## Films that contain gallium: electron affinity, ionisation energy and band gap

Below are the calculated electron affinity, ionisation energy and band gap of 9 films that contain gallium. The calculations used WC as implemented in GPAW. Structural relaxation was carried out in advance with PBEsol, and the values were calculated for those structures.

```
crystal             crystal structure                    film  electron affinity (eV)  ionisation energy (eV)  band gap (eV)
GaIn2P3(010)                     Imm2                  18.2 Å                    4.06                     5.1          1.013
GaIn2As2P(010)                     Cm                   8.3 Å                    3.78                     5.0          1.215
LiGaO2(11-20)                    R-3m                   8.7 Å                    3.37                     6.0          2.632
Ga10Hg5Te4Se6(010)                  –  9 Å, Te at the surface                    4.21                     4.7          0.512
AlGaPN(010)                        Cm                   3.5 Å                    2.79                     5.7          2.939
GaBSb2(11-20)                     R3m                   4.0 Å                    3.92                     4.9          0.989
Al2GaIn2P5(010)                    Cm                   4.0 Å                    3.65                     5.6          1.986
AlGaInP3(11-20)                  P3m1                   5.9 Å                    4.91                     5.4          0.527
Al2GaP3(11-20)                   P3m1                   5.8 Å                    5.20                     5.6          0.391
```

The band gap ranges from 0.391 eV for Al2GaP3(11-20) to 2.939 eV for AlGaPN(010). On the whole, electron affinity and band gap move in opposite directions here: where the electron affinity is larger, the band gap is mostly smaller. A departure from this pattern is seen for GaIn2P3(010) and GaBSb2(11-20). Their electron affinities are 4.06 eV and 3.92 eV, so GaIn2P3(010) has the larger electron affinity, but the band gaps are 1.013 eV and 0.989 eV, so the band gap of GaIn2P3(010) is larger.